## Crystals that contain magnesium: density, minimum direct gap and mean nearest-neighbour distance

For 9 crystals that contain magnesium we computed the density, minimum direct gap and mean nearest-neighbour distance at the PBE+D3(BJ) level in VASP 6.6.1. The results are given in the following table. The mean atomic mass needs no calculation of this kind, since the formula fixes it.

```
crystal   structure  mean atomic mass (u)  density (g/cm³)  minimum direct gap (eV)  mean nearest-neighbour distance (Å)
Mg3ZnO4      P4/mmm                  25.3              4.4                    3.547                                 2.10
MgS          P6_3mc                  28.2              2.1                    3.564                                 2.43
MgCl2          Ibam                  31.7              2.0                    5.020                                 2.37
MgSnO2         Amm2                  43.8              5.3                    1.267                                 2.11
Mg3As2        Pn-3m                  44.6              3.2                    0.875                                 2.65
MgZnBrN         R3m                  45.9              5.1                    1.240                                 2.29
MgSn2O3      P2_1/m                  51.6              5.0                    1.264                                 2.09
MgIn2Se4     spinel                  81.4              5.2                    0.913                                 2.63
BaMg2Bi2      P-3m1                 120.8              6.0                    0.571                                 3.06
```

As a rule of thumb for this table, the higher the mean atomic mass, the smaller the minimum direct gap, although the trend is not strict. The trend does not hold for MgCl2 and Mg3ZnO4. The mean atomic mass is 31.7 u for MgCl2 and 25.3 u for Mg3ZnO4, while the minimum direct gap is 5.020 eV for MgCl2, which is larger than the 3.547 eV of Mg3ZnO4. Looking at the minimum direct gap, MgCl2 comes out on top with 5.020 eV, and BaMg2Bi2 comes last with 0.571 eV.